Each of the 9 films with (11-20) faces in the table was calculated with r2SCAN+D3(BJ)-ATM in the unnamed code, and the columns give the ionisation energy, minimum direct gap and electron affinity that came out. Before these calculations, the structures had already been relaxed with PBE.

```
crystal              crystal structure             film  ionisation energy (eV)  minimum direct gap (eV)  electron affinity (eV)
Al2Ga3AsP4(11-20)                  R3m            5.9 Å                    5.71                    0.761                    4.97
Ga5As4P(11-20)                     R3m            6.0 Å                    5.33                    0.878                    4.73
ZnHg2SeS2(11-20)                  P3m1            8.3 Å                    5.91                    1.264                    4.64
CsKPtBr3Cl3(11-20)                 R3m            3.7 Å                    6.83                    2.305                    4.53
AlIn4Sb3N2(11-20)                  R3m            8.3 Å                    4.65                    0.205                    4.50
Zn2Hg3Te3Se2(11-20)                R3m            8.9 Å                    5.46                    1.173                    4.29
Ge3Sn(11-20)                       R3m  8.5 Å, H-capped                    4.65                    0.979                    3.75
AlInAs2(11-20)                     R3m            4.2 Å                    5.64                    2.161                    3.57
MgZn3Se2S2(11-20)                 P3m1           10.0 Å                    6.15                    2.690                    3.46
```

With nearly equal ionisation energy (5.71 eV and 5.64 eV), Al2Ga3AsP4(11-20) and AlInAs2(11-20) still end up with quite different values of the minimum direct gap, 0.761 eV and 2.161 eV. The ionisation energy and the minimum direct gap broadly move together here. Where the ionisation energy is higher, the minimum direct gap is mostly larger too. Compare Al2Ga3AsP4(11-20) with Zn2Hg3Te3Se2(11-20). Although Al2Ga3AsP4(11-20) has a higher ionisation energy (5.71 eV versus 5.46 eV), its minimum direct gap is smaller (0.761 eV versus 1.173 eV).